**Band gap and Young's modulus of crystals of space group R3 that contain germanium**

For 6 crystals of space group R3 that contain germanium, the band gap and Young's modulus below were calculated with PBEsol in GPAW 26.7.0.

<table>
<tr><th>crystal</th><th>band gap (eV)</th><th>Young's modulus (GPa)</th></tr>
<tr><td>Mg2SiGeO6</td><td>4.59</td><td>277.9</td></tr>
<tr><td>Ru4Si3Ge</td><td>0.18</td><td>270.5</td></tr>
<tr><td>MgZnGe2O6</td><td>2.91</td><td>215.9</td></tr>
<tr><td>SiGe</td><td>0.31</td><td>135.9</td></tr>
<tr><td>Sr3Ga3Si2GeH3</td><td>0.32</td><td>102.9</td></tr>
<tr><td>Sr3Ga3SiGe2H3</td><td>0.36</td><td>101.0</td></tr>
</table>

Knowing the band gap of a crystal in this table says little about its Young's modulus. The band gap is largest for Mg2SiGeO6 (4.59 eV) and smallest for Ru4Si3Ge (0.18 eV).